# Crystals of space group Amm2 that contain tellurium: calculated band gap, volume per atom and lattice parameter b

For 6 crystals of space group Amm2 that contain tellurium we calculated the band gap, volume per atom and lattice parameter b with LDA, using VASP. The results are collected in the table below.

```
crystal,band gap (eV),volume per atom (Å³),b (Å)
Mg4TeSe2S,1.63,26.1,8.4063
MgZnCd2Te4,0.96,31.4,8.9534
Zn4TeSe2S,0.56,22.2,7.9567
InSbTe3,0.00,31.6,11.3490
In2TeS,0.00,26.6,11.3464
Hg4TeSe2S,0.00,28.6,8.6671
```

In most rows, a larger lattice parameter b is paired with a larger volume per atom. Treat this as a tendency, not a rule. When In2TeS and MgZnCd2Te4 are compared, the tendency is reversed: In2TeS has the larger lattice parameter b, 11.3464 Å against 8.9534 Å, yet its volume per atom is smaller, 26.6 Å³ against 31.4 Å³. The largest lattice parameter b in the table belongs to InSbTe3, and the smallest lattice parameter b belongs to Zn4TeSe2S.